# Table of surface energy and mean nearest-neighbour distance for films with (010) faces that contain oxygen

Calculations with MACE-MPA-0 in MACE 0.3.16 give the surface energy and mean nearest-neighbour distance for each of the 16 films with (010) faces that contain oxygen in the table.

| crystal | crystal structure | film | surface energy (J/m²) | mean nearest-neighbour distance (Å) |
|---|---|---|---|---|
| MgZnO2(010) | Pmmn | 6.4 Å | 0.750 | 2.13 |
| HfSnO4(010) | Cmmm | 3.4 Å | 1.601 | 2.05 |
| Y2Hf2O7(010) | C2/m | 14.1 Å | 1.279 | 2.02 |
| Mg2ZnHgO4(010) | Amm2 | 15.9 Å | 0.686 | 2.00 |
| Mg2ZnCdO4(010) | Amm2 | 12.0 Å | 0.875 | 1.99 |
| ZrO2(010) | Pnma | 8.0 Å | 0.608 | 1.98 |
| TiNbO4(010) | Cmmm | 10.1 Å | 0.543 | 1.96 |
| LuTaO4(010) | C2/c | 16.3 Å | 1.260 | 1.95 |
| HfTiO4(010) | P2_12_12 | 10.2 Å | 1.006 | 1.91 |
| TiVO4(010) | Cmmm | 9.9 Å | 0.415 | 1.90 |
| Li2ZnGeO4(010) | C2/m | 4.4 Å | 1.180 | 1.89 |
| SiGeSn2O8(010) | Cmm2 | 9.6 Å | 0.929 | 1.85 |
| HfSiO4(010) | Cmmm | 6.6 Å | 0.902 | 1.83 |
| TiSiO4(010) | Cmmm | 9.5 Å | 0.918 | 1.83 |
| ZrSiN2O(010) | Cc | 8.6 Å | 1.271 | 1.73 |
| TiSiN2O(010) | Cc | 8.7 Å | 1.252 | 1.69 |

No crystal in the table has a mean nearest-neighbour distance above that of MgZnO2(010), which is 2.13 Å, and none has one below that of TiSiN2O(010), which is 1.69 Å. Comparing the surface energy with the mean nearest-neighbour distance, no clear pattern appears in these data.